## Films with (001) faces: minimum direct gap, surface energy, mean nearest-neighbour distance and electron affinity

The following table gives calculated values for the minimum direct gap, surface energy, mean nearest-neighbour distance and electron affinity of 9 films with (001) faces. All values come from HSE06 calculations performed in the unnamed plane-wave code.

| crystal | crystal structure | film | minimum direct gap (eV) | surface energy (J/m²) | mean nearest-neighbour distance (Å) | electron affinity (eV) |
|---|---|---|---|---|---|---|
| Sr3SiO(001) | Pnma | 7.0 Å | 0.50 | 0.558 | 2.591 | 1.597 |
| Sr2NF(001) | Fd-3m | 13.2 Å | 1.70 | 0.491 | 2.558 | 1.239 |
| BaTiS4(001) | C2/c | 8.3 Å | 2.35 | 0.266 | 2.307 | 3.381 |
| Bi2SO2(001) | Pnnm | 5.7 Å | 0.98 | 0.774 | 2.234 | 4.454 |
| GaBiO3(001) | Pcca | 9.9 Å | 2.89 | 1.335 | 1.886 | 2.260 |
| Ca2PN3(001) | Cmce | 16.8 Å | 3.49 | 1.183 | 1.884 | 1.223 |
| ZnGeO3(001) | Pnma | 5.0 Å | 3.42 | 1.097 | 1.848 | 4.316 |
| ZnMoO4(001) | P2/c | 9.7 Å | 4.80 | 0.545 | 1.784 | 4.241 |
| ScVO4(001) | I4_1/a | 7.9 Å | 4.14 | 0.524 | 1.773 | 4.861 |

The minimum direct gap is largest for ZnMoO4(001), with 4.80 eV, and smallest for Sr3SiO(001), with 0.50 eV. As a rule, those crystals whose mean nearest-neighbour distance is larger have a minimum direct gap that is smaller. An exception is Sr2NF(001) compared with Bi2SO2(001). Its mean nearest-neighbour distance is larger: 2.558 Å versus 2.234 Å. Its minimum direct gap is larger: 1.70 eV versus 0.98 eV.